Calculations with UPET 0.3.1 at the PET-OMAD-S+D3(BJ) level furnish the mean nearest-neighbour distance and surface energy of the 11 films with (10-10) faces collected in the following table.

```
crystal	crystal structure	film	mean nearest-neighbour distance (Å)	surface energy (J/m²)
GaAlN2(10-10)	R-3m	4.3 Å	1.840	3.515
Mg2ZnO3(10-10)	P-3m1	7.8 Å	1.959	3.229
GaN(10-10)	wurtzite	8.3 Å	1.871	2.129
ZnO(10-10)	wurtzite	5.6 Å	1.871	1.237
AlP(10-10)	wurtzite	10.0 Å	2.310	1.168
Al6SbAs3P2(10-10)	P31m	18.1 Å	2.392	1.075
SrNiO3(10-10)	P6_3mc	18.5 Å	2.003	0.999
GaAs(10-10)	wurtzite	3.4 Å	2.405	0.747
ZnS(10-10)	wurtzite	6.6 Å	2.235	0.724
InAs(10-10)	wurtzite	3.7 Å	2.594	0.642
CdS(10-10)	wurtzite	10.7 Å	2.457	0.604
```

Of the crystals in the table, InAs(10-10) has the largest mean nearest-neighbour distance, at 2.594 Å, and GaAlN2(10-10) the smallest, at 1.840 Å. The mean nearest-neighbour distance and the surface energy broadly move in opposite directions: where the one is larger, the other is usually lower.

Compare AlP(10-10) with SrNiO3(10-10). With 2.310 Å against 2.003 Å, AlP(10-10) has a larger mean nearest-neighbour distance, yet its surface energy of 1.168 J/m² is higher than the 0.999 J/m² of SrNiO3(10-10). The tendency is also broken by Al6SbAs3P2(10-10) and ZnS(10-10). Of the two, Al6SbAs3P2(10-10) has the larger mean nearest-neighbour distance, 2.392 Å as against 2.235 Å, while its surface energy (1.075 J/m²) is nonetheless higher than that of ZnS(10-10) (0.724 J/m²).